# Effective hole mass, minimum direct gap and effective electron mass of crystals that contain tellurium

The table that follows gathers 7 crystals that contain tellurium together with their effective hole mass, minimum direct gap and effective electron mass. The values are not measured but calculated, with LDA as implemented in FLEUR. The crystal structures used here had previously been relaxed with r2SCAN+rVV10.

| crystal | hole mass (mₑ) | minimum direct gap (eV) | electron mass (mₑ) |
|---|---|---|---|
| Ge2BiSbTe5 (P3m1) | 0.1 | 0.499 | 0.1 |
| GeBiSbTe4 (R3m) | 0.1 | 0.469 | 0.1 |
| ScGe2SbTe5 (P3m1) | 0.2 | 0.497 | 0.2 |
| GeSnBi4Te8 (C2/m) | 0.2 | 0.493 | 0.1 |
| As2Te2Se (R-3m) | 0.3 | 0.433 | 0.1 |
| Sc4GeTe7 (P-3m1) | 0.4 | 1.029 | 0.6 |
| MoTe2 (P6_3/mmc) | 1.5 | 0.992 | 0.5 |

There is a tendency, though not a strict one, for the minimum direct gap to increase with the effective electron mass. I note an exception in ScGe2SbTe5 and Ge2BiSbTe5. Although ScGe2SbTe5 has a larger effective electron mass (0.2 mₑ) than Ge2BiSbTe5 (0.1 mₑ), its minimum direct gap of 0.497 eV is smaller than the 0.499 eV found for Ge2BiSbTe5.